The table below lists the longitudinal speed of sound, Debye temperature, formation energy and density of 10 crystals of space group Cm that contain copper, all calculated with SevenNet-l3i5 in SevenNet.

| crystal | longitudinal speed of sound (km/s) | elastic Debye temperature (K) | formation energy (eV/atom) | density (g/cm³) |
|---|---|---|---|---|
| CoNiCu2 | 5.686 | 413.59 | 0.05 | 9.03 |
| Al5NiCu | 5.981 | 396.86 | -0.26 | 4.21 |
| CuAgSi4P6 | 5.881 | 378.20 | -0.17 | 3.50 |
| Zn3CuO4 | 5.305 | 310.69 | -1.13 | 5.46 |
| Zn4CdCuO6 | 5.162 | 309.82 | -1.15 | 5.66 |
| Al5CuPt | 5.021 | 303.60 | -0.40 | 6.11 |
| CuAgGeS3 | 4.372 | 246.38 | -0.27 | 4.54 |
| Cu2SnS3 | 4.388 | 236.51 | -0.29 | 4.58 |
| MgCd2Cu2HgO6 | 4.270 | 228.71 | -0.89 | 6.44 |
| Cd2Cu2SeS3 | 3.879 | 186.72 | -0.32 | 4.86 |

Crystals with a higher Debye temperature tend to have a higher longitudinal speed of sound as well, though there are exceptions. Counterexample: CoNiCu2, Debye temperature 413.59 K, longitudinal speed of sound 5.686 km/s, against Al5NiCu, Debye temperature 396.86 K, longitudinal speed of sound 5.981 km/s. The Debye temperature is higher for CoNiCu2, the longitudinal speed of sound lower. Splitting the table, the 3 entries that contain sulfur come out at a mean Debye temperature of 223.20 K, compared with 334.50 K for the remainder. At the top end of the Debye temperature range sits CoNiCu2 with 413.59 K, and at the bottom end sits Cd2Cu2SeS3 with 186.72 K. These results do not show which of the crystals can be made, and some of them have only ever existed on paper.